# Elastic constant C12 and Grüneisen parameter of crystals of space group Pa-3

For 10 crystals of space group Pa-3, the table gives the elastic constant C12 and Grüneisen parameter as obtained from PBEsol calculations carried out with VASP.

| crystal | C12 (GPa) | Grüneisen parameter at 300 K |
|---|---|---|
| PtSb2 | 64.32 | 1.64 |
| OsTe2 | 68.83 | 1.52 |
| PtAs2 | 71.77 | 1.45 |
| PtP2 | 79.83 | 1.31 |
| RuSe2 | 68.28 | 1.53 |
| FeS2 | 46.28 | 1.50 |
| PtBi2 | 65.47 | 1.85 |
| RhTe2 | 65.56 | 1.58 |
| SnO2 | 145.49 | 1.16 |
| RhSe2 | 83.28 | 1.33 |

- The largest Grüneisen parameter in the table belongs to PtBi2 (1.85), the smallest to SnO2 (1.16).
- There is a general tendency in the table for the Grüneisen parameter to be smaller when the elastic constant C12 is higher.
- The trend does not hold for RhTe2 and FeS2. With 65.56 GPa, RhTe2 has the higher elastic constant C12 (against 46.28 GPa for FeS2), but its Grüneisen parameter is larger: 1.58 against 1.50.
- Only one element differs between the members of the series PtP2 1.31, PtAs2 1.45, PtSb2 1.64, PtBi2 1.85, moving down a group, and the Grüneisen parameter increases throughout.